Calculated values of the elastic constant C44, elastic constant C11 and mean nearest-neighbour distance follow for 12 crystals with the rock-salt structure. The method is r2SCAN, and the program is VASP.

```
crystal  C44 (GPa)  C11 (GPa)  mean nearest-neighbour distance (Å)
CsCl           3.1      34.79                               3.5034
BaSe          16.6      88.47                               3.3362
TlCl           2.7      48.64                               3.2153
CsH            4.6      24.90                               3.1925
YTe           10.4     165.80                               3.0823
EuSe          22.9     123.33                               3.0509
InS           18.6      72.94                               2.8174
InP           33.7     158.19                               2.7471
HfAs          39.2     333.81                               2.6958
ThC           85.9     229.87                               2.6817
PtS           22.0     284.37                               2.5097
CaO           78.3     234.58                               2.4032
```

A larger mean nearest-neighbour distance generally goes with a lower elastic constant C44. An exception: BaSe, with a larger mean nearest-neighbour distance than CsH (3.3362 Å against 3.1925 Å), has an elastic constant C44 of 16.6 GPa, which is higher than the 4.6 GPa of CsH. Highest value of mean nearest-neighbour distance: CsCl, 3.5034 Å. Lowest value: CaO, 2.4032 Å. HfAs and ThC have nearly the same mean nearest-neighbour distance (2.6958 Å and 2.6817 Å) but clearly different values of elastic constant C44 (39.2 GPa and 85.9 GPa).